### Poisson's ratio, elastic constant C11, volume per atom and shear modulus across crystals with the half-Heusler structure

The table collects PBEsol results from SIESTA 5.4.2 for the Poisson's ratio, elastic constant C11, volume per atom and shear modulus of 12 crystals with the half-Heusler structure.

```
crystal  Poisson's ratio  C11 (GPa)  volume per atom (Å³)  shear modulus (GPa)
VCoSi               0.27     355.48                 12.96               117.72
TiPtSi              0.32     246.86                 16.72                72.93
HfAlAu              0.30     211.73                 20.06                65.77
ZrAlAu              0.31     194.97                 20.43                58.24
TiAlAu              0.31     187.33                 18.46                57.34
HfInAu              0.31     187.52                 21.69                57.13
HfCoSi              0.36     268.40                 15.69                50.71
MgAuSn              0.32     109.36                 22.44                31.02
MgAuSb              0.33     103.85                 22.95                29.26
MgCdGe              0.31      89.49                 21.85                24.67
LiMgBi              0.22      56.33                 26.01                21.71
CaLiBi              0.30      50.47                 30.63                13.52
```

CaLiBi has the largest volume per atom in the table (30.63 Å³), and VCoSi has the smallest volume per atom (12.96 Å³). In most cases, the crystal with the higher elastic constant C11 has the smaller volume per atom. Compared with TiAlAu, ZrAlAu has a higher elastic constant C11 (194.97 GPa against 187.33 GPa) but a larger volume per atom (20.43 Å³ against 18.46 Å³), contrary to the trend. For the 3 crystals that contain silicon, we find a mean volume per atom of 15.12 Å³. The remaining crystals average 22.72 Å³. Along TiAlAu 18.46 Å³, ZrAlAu 20.43 Å³, HfAlAu 20.06 Å³, one element descends its group, while the volume per atom follows no consistent direction.